Below are 12 crystals that contain magnesium with their mean nearest-neighbour distance and elastic constant C12, as calculated in MACE with MACE-MPA-0.

\begin{tabular}{lrrr}
\hline
crystal & structure & mean nearest-neighbour distance (Å) & C12 (GPa) \\
\hline
Mg4SiGeO8 & F-43m & 1.84 & 100.8 \\
MgHfCu2O4 & P-3m1 & 1.88 & 85.0 \\
MgZnGe2O6 & R3 & 1.92 & 133.6 \\
Mg3Zn2HgO6 & P3m1 & 2.02 & 88.1 \\
Mg2CuO3 & P-3m1 & 2.12 & 516.6 \\
Mg4CdO5 & R-3m & 2.16 & 83.3 \\
Mg3Hg5SeS7 & P3m1 & 2.54 & 43.0 \\
Mg4As2Se & P4/mmm & 2.69 & 25.7 \\
MgZnTe2 & R3m & 2.73 & 29.2 \\
Mg6Sb3As & R-3m & 2.76 & 27.7 \\
CaMg4Ta & P-6m2 & 2.90 & 26.9 \\
CaMg4Zr & P-6m2 & 3.01 & 26.8 \\
\hline
\end{tabular}

There is a rough trend that the elastic constant C12 is lower where the mean nearest-neighbour distance is larger. The trend breaks for Mg2CuO3 and MgHfCu2O4. Mg2CuO3 has a mean nearest-neighbour distance of 2.12 Å and MgHfCu2O4 one of 1.88 Å, yet the elastic constant C12 is 516.6 GPa for Mg2CuO3 and 85.0 GPa for MgHfCu2O4, so higher for Mg2CuO3.